Crystals of three elements compared by elastic constant C11, elastic constant C12 and net spin moment per atom

We calculated the elastic constant C11, elastic constant C12 and net spin moment per atom for 8 crystals of three elements, using PBEsol in the unnamed plane-wave code, and collected the results in the table that follows.

```
crystal,structure,C11 (GPa),C12 (GPa),net moment per atom (μB)
MnFe4Co3,Im-3m,312.65,168.9,2.172
InFeCo2,Heusler,238.24,159.7,1.274
Fe2NiSn,F-43m,190.64,161.0,1.264
AlCo2Ag,P4/mmm,237.82,139.6,0.522
BaMnF6,Fm-3m,114.36,11.7,0.375
VSiO4,I4_1md,523.46,63.9,0.167
In2CuO4,spinel,178.59,129.2,0.143
HfVMn2,Heusler,381.21,109.8,0.115
```

Of all the crystals here, the net spin moment per atom is largest for MnFe4Co3 (2.172 μB) and smallest for HfVMn2 (0.115 μB). The elastic constant C12 and the net spin moment per atom go the same way on the whole, in that the higher the one, the larger the other, as a rule rather than without fail. The tendency does not hold for every pair. In2CuO4 has the higher elastic constant C12 (129.2 GPa against 11.7 GPa for BaMnF6), yet its net spin moment per atom of 0.143 μB is smaller than that of BaMnF6, at 0.375 μB.